### Calculated densities for crystals that contain germanium

Here are 12 crystals that contain germanium with their densities. The values come from SevenNet-l3i5 calculations run in SevenNet. The mean atomic mass is taken from the formula, not from any of the calculations.

```
crystal                density (g/cm³)  mean atomic mass (u)
Mg5Ge (R32)                       2.49                 32.36
NiPd2Pt2Ge (Pmmm)                12.24                122.39
SiGe (wurtzite)                   3.81                 50.36
W3Si4Ge2 (Fmm2)                  10.47                 89.90
Si2GeSn3 (P3m1)                   4.74                 80.82
RhGe (P2_13)                      9.66                 87.77
GeSnO4 (I-4)                      3.55                 42.56
CoRuSiGe (P2_1)                   8.34                 65.18
ZrHf2GeO8 (C2/m)                  7.44                 54.07
TaNb3In2Ge4Sb2 (I4mm)             8.74                101.95
ZrSiGe2O8 (Amm2)                  5.26                 32.71
Hf2V2Si3Ge (Pm)                   8.12                 76.97
```

The density ranges from 2.49 g/cm³ for Mg5Ge up to 12.24 g/cm³ for NiPd2Pt2Ge. Broadly, the crystals with a higher density are the ones with a higher mean atomic mass, though there are exceptions. CoRuSiGe and Si2GeSn3 go against it. The density of CoRuSiGe is higher than that of Si2GeSn3 (8.34 g/cm³ and 4.74 g/cm³), but the mean atomic mass of CoRuSiGe is lower: 65.18 u compared with 80.82 u. Why is Si2GeSn3 less dense when its atoms are heavier? They take up more room, 28.29 Å³ per atom versus 12.98 Å³ for CoRuSiGe, and with density being mean atomic mass divided by volume per atom, that's the whole story. The same thing happens with ZrSiGe2O8 and SiGe. The density of ZrSiGe2O8 is higher than that of SiGe (5.26 g/cm³ vs. 3.81 g/cm³), yet its mean atomic mass is lower (32.71 u vs. 50.36 u). More room per atom is what makes SiGe less dense than ZrSiGe2O8: 21.92 Å³ versus 10.34 Å³. That outweighs the heavier atoms of SiGe, since density is just mean atomic mass over volume per atom.